Results: Fermi velocity, density of states near the Fermi level and volume per atom for crystals that contain zirconium

I ran rSCAN calculations in VASP for 10 crystals that contain zirconium and collected their Fermi velocity, density of states near the Fermi level and volume per atom in the table below.

| crystal | structure | mean Fermi velocity (×10⁵ m/s) | DOS within 0.2 eV of the Fermi level (states/eV per atom) | volume per atom (Å³) |
|---|---|---|---|---|
| ZrTi | CsCl type | 3.13 | 2.11 | 19.87 |
| ZrTa | P-3m1 | 2.83 | 1.53 | 20.48 |
| ZrHf | WC type | 3.67 | 0.78 | 22.78 |
| ZrAs | rock salt | 7.38 | 0.50 | 20.27 |
| ZrSi | Cmmm | 4.83 | 0.40 | 18.25 |
| ZrHfCN | P3m1 | 4.47 | 0.36 | 12.61 |
| ZrN | NiAs type | 4.88 | 0.32 | 12.50 |
| ZrTiN2 | P-6m2 | 4.18 | 0.28 | 10.76 |
| ZrRu | CsCl type | 6.67 | 0.26 | 17.29 |
| ZrC | NiAs type | 4.37 | 0.25 | 13.73 |

On the whole, the volume per atom is larger where the density of states near the Fermi level is higher. ZrTi and ZrHf go against this. ZrTi has the higher density of states near the Fermi level of the two, 2.11 states/eV per atom compared with 0.78 states/eV per atom, but its volume per atom, 19.87 Å³, is smaller than the 22.78 Å³ of ZrHf.